**Crystals of space group Amm2 and their volume per atom and density**

I ran PET-OMat-S calculations in UPET for 10 crystals of space group Amm2. The table gives their volume per atom and density.

```
crystal     volume per atom (Å³)  density (g/cm³)
Al3GaAsP3                 21.510              3.1
La2PtSi6                  20.631              5.7
AgAu2Pd3                  16.569             13.7
Zr3Ru2WSi3                16.296              8.4
Ti2Co3Mo3                 13.940              8.3
NaLiCl2O8                 13.722              2.3
Al3GaAsN3                 13.447              4.1
CoCu4IrWMo                13.191             12.4
Cu3SeC                    12.852              7.3
ScB3N4                     8.237              3.4
```

The volume per atom of Al3GaAsP3 is the largest here, 21.510 Å³. The volume per atom of ScB3N4 is the smallest, 8.237 Å³. Knowing the density of a crystal here tells you little about its volume per atom. For reference, density is mean atomic mass over volume per atom. Using u and Å³, the factor 1.6605 turns that ratio into g/cm³.